Here are density and volume per atom for 13 crystals with the rock-salt structure that contain antimony. The calculations used PBE and were carried out in the unnamed plane-wave code. Mean atomic masses were not calculated by the method. They are taken from the formula.

```
crystal  density (g/cm³)  mean atomic mass (u)  volume per atom (Å³)
HgSb                9.72                 161.2                 27.53
NiSb                8.20                  90.2                 18.27
CuSb                7.72                  92.7                 19.94
SbC                 7.58                  66.9                 14.66
MnSb                6.79                  88.3                 21.62
InSb                6.75                 118.3                 29.08
SnSb                6.75                 120.2                 29.59
CeSb                6.64                 130.9                 32.75
GaSb                6.52                  95.7                 24.37
SbSe                6.17                 100.4                 26.99
SbP                 5.67                  76.4                 22.37
SbS                 5.26                  76.9                 24.26
MgSb                4.60                  73.0                 26.35
```

The volume per atom ranges from 14.66 Å³ for SbC to 32.75 Å³ for CeSb. A larger volume per atom tends to go with a higher mean atomic mass. MgSb and CuSb are one exception to this. The volume per atom of MgSb is larger (26.35 Å³ against 19.94 Å³). Its mean atomic mass is lower (73.0 u against 92.7 u).